# Calculated mean nearest-neighbour distance and formation energy of crystals that contain germanium

For 17 crystals that contain germanium, the mean nearest-neighbour distance and formation energy are given in the following table. The values were obtained from calculations with r2SCAN in VASP.

\begin{tabular}{lrr}
\hline
crystal & mean nearest-neighbour distance (Å) & formation energy (eV/atom) \\
\hline
HfGeO4 (I-4m2) & 1.9264 & -2.7666 \\
CrGe2Se2S (Immm) & 2.6441 & -0.3046 \\
Zn2Cu4GeSnSe8 (Amm2) & 2.4211 & -0.4515 \\
Ta12Si2GeSn (Fm-3) & 2.6447 & -0.2016 \\
Ge6SnPb5 (P-4m2) & 2.7316 & 0.2164 \\
PdRuGe2 (Pmn2\_1) & 2.4757 & -0.3776 \\
Zr3Ge3N8 (R-3m) & 1.9826 & -0.7788 \\
MgGeSbAs (I2\_12\_12\_1) & 2.5555 & -0.2255 \\
Ti3WSi2Ge2 (Pm) & 2.6350 & -0.3058 \\
GeSb2S4 (R-3m) & 2.5250 & -0.0519 \\
NaGe2 (CdI2 type) & 2.6835 & -0.0669 \\
ScAgGe (P-62m) & 2.7040 & -0.6147 \\
Sc2HfGeO7 (Cm) & 1.8762 & -3.2780 \\
Y4HfGe3O14 (R-3m) & 1.9878 & -3.1648 \\
Zn2GeSnO6 (R3) & 1.9472 & -1.7485 \\
SiGeSO3 (P1) & 1.7279 & -1.9062 \\
Pd2Pt2SiGe3 (I4mm) & 2.4919 & -0.3976 \\
\hline
\end{tabular}

A larger mean nearest-neighbour distance mostly goes with a higher formation energy in this table, but not in every case. An exception to this tendency is formed by ScAgGe and GeSb2S4. The mean nearest-neighbour distance of ScAgGe is larger (2.7040 Å against 2.5250 Å), yet its formation energy (−0.6147 eV/atom) is lower than that of GeSb2S4 (−0.0519 eV/atom). A mean formation energy of −3.0698 eV/atom is found for the 3 crystals that contain hafnium, and one of −0.5153 eV/atom for all the others.